The table below lists the density, net spin moment per atom and mean nearest-neighbour distance of 6 crystals of space group I4/mmm, calculated at the r2SCAN level with the unnamed plane-wave code. The mean atomic mass is not a calculated result: it follows directly from the chemical formula.

```
crystal	density (g/cm³)	net moment per atom (μB)	mean nearest-neighbour distance (Å)	mean atomic mass (u)
Fe	8.15	0.0	2.4114	55.8
La2NiO4	7.09	0.0	2.1306	57.2
La2NiS4	5.11	0.0	2.5206	66.4
MnCoNi4Pt2Mo8	11.56	0.1	2.6149	94.2
CoPd8	11.47	0.6	2.7043	101.1
CoPt2	17.73	0.9	2.6275	149.7
```

Crystals whose net spin moment per atom is larger mostly show a higher density as well. Compare CoPd8 with MnCoNi4Pt2Mo8: net spin moment per atom 0.6 μB against 0.1 μB, density 11.47 g/cm³ against 11.56 g/cm³. Here the larger net spin moment per atom comes with a lower density, contrary to the tendency. Splitting the table, the 3 crystals that contain cobalt give a mean density of 13.59 g/cm³ and the others 6.78 g/cm³. At the top of the range for density is CoPt2, with 17.73 g/cm³. At the bottom is La2NiS4, with 5.11 g/cm³.